Computed band gaps of crystals that contain aluminium

Here you will find calculated values of the band gaps for 10 crystals that contain aluminium. The calculations were done with MS2 in GPAW. The calculations use structures that had first been relaxed with r2SCAN. The mean atomic mass needs no calculation. It is given by the formula of each crystal.

| crystal | band gap (eV) | mean atomic mass (u) |
|---|---|---|
| AlGaRh2 (Heusler) | 0.0 | 75.6 |
| Sc2AlGaO6 (Cm) | 3.1 | 28.3 |
| LuAlGa2O6 (R3) | 3.4 | 43.7 |
| Al3In2Sb2P3 (Cm) | 1.4 | 64.7 |
| AlAs (P4_2/mnm) | 1.8 | 51.0 |
| AlGaInP3 (Imm2) | 1.9 | 50.7 |
| Al2InBP4 (P3m1) | 0.6 | 37.9 |
| Al3BSb2As2 (Amm2) | 0.3 | 60.6 |
| Al2GaAs3 (P3m1) | 1.6 | 58.1 |
| Ga3AlAs4 (P-43m) | 1.3 | 67.0 |

Looking at the band gap and the mean atomic mass side by side, one tends to fall as the other rises. Not every pair follows the trend. AlAs, whose band gap is larger than that of Al2InBP4 (1.8 eV versus 0.6 eV), has a mean atomic mass of 51.0 u, which is higher than the 37.9 u found for Al2InBP4.